The calculations used PBEsol as implemented in VASP 6.6.1. They were carried out for 10 crystals with the cubic Laves structure. The table gives the resulting transverse speed of sound and mean nearest-neighbour distance.

| crystal | transverse speed of sound (km/s) | mean nearest-neighbour distance (Å) |
|---|---|---|
| NaAu2 | 1.7 | 2.92 |
| BaRh2 | 1.9 | 2.90 |
| BaPt2 | 1.9 | 2.95 |
| TaV2 | 1.9 | 2.64 |
| SrPt2 | 2.1 | 2.90 |
| CaPt2 | 2.3 | 2.84 |
| NbW2 | 2.3 | 2.78 |
| YRh2 | 2.8 | 2.78 |
| V2W | 3.0 | 2.59 |
| ScNi2 | 3.2 | 2.55 |

The transverse speed of sound and the mean nearest-neighbour distance tend to move in opposite directions. This holds for most entries. CaPt2 does not fit this pattern when set beside TaV2. Its transverse speed of sound is higher, 2.3 km/s against 1.9 km/s. Its mean nearest-neighbour distance is larger, 2.84 Å against 2.64 Å. Sorted by transverse speed of sound, the table starts with NaAu2 at 1.7 km/s. It ends with ScNi2 at 3.2 km/s. The series CaPt2 2.3 km/s, SrPt2 2.1 km/s, BaPt2 1.9 km/s follows one group of the periodic table downward. Each step lowers the transverse speed of sound.